**Computed effective hole mass and formation energy, crystals of space group Cmc2_1**

VASP 6.6.1 was used with PBE to calculate the effective hole mass and formation energy of the 8 crystals of space group Cmc2_1 tabulated below.

```json
[
  {"crystal": "SiSb2O5", "hole mass (mₑ)": 2.06, "formation energy (eV/atom)": -1.835},
  {"crystal": "Na2GeO3", "hole mass (mₑ)": 3.42, "formation energy (eV/atom)": -1.799},
  {"crystal": "Li4TiS3O", "hole mass (mₑ)": 1.08, "formation energy (eV/atom)": -1.562},
  {"crystal": "Al3BN4", "hole mass (mₑ)": 0.69, "formation energy (eV/atom)": -1.169},
  {"crystal": "Cs2TeSe2", "hole mass (mₑ)": 1.61, "formation energy (eV/atom)": -0.862},
  {"crystal": "Ge2N2O", "hole mass (mₑ)": 1.52, "formation energy (eV/atom)": -0.536},
  {"crystal": "Zn3Te2Se", "hole mass (mₑ)": 0.22, "formation energy (eV/atom)": -0.525},
  {"crystal": "In2BN3", "hole mass (mₑ)": 0.90, "formation energy (eV/atom)": -0.109}
]
```

In2BN3 has the highest formation energy of all entries, at -0.109 eV/atom. At the other end is SiSb2O5, with -1.835 eV/atom. As a rule, though not without exception, a higher formation energy is accompanied by a smaller effective hole mass in this set. One counter-example is Cs2TeSe2, whose formation energy of -0.862 eV/atom is higher than the -1.562 eV/atom of Li4TiS3O. Even so, its effective hole mass is larger, at 1.61 mₑ compared with 1.08 mₑ. Averaged over the 4 entries that contain oxygen, the formation energy is -1.433 eV/atom, compared with -0.666 eV/atom for the rest.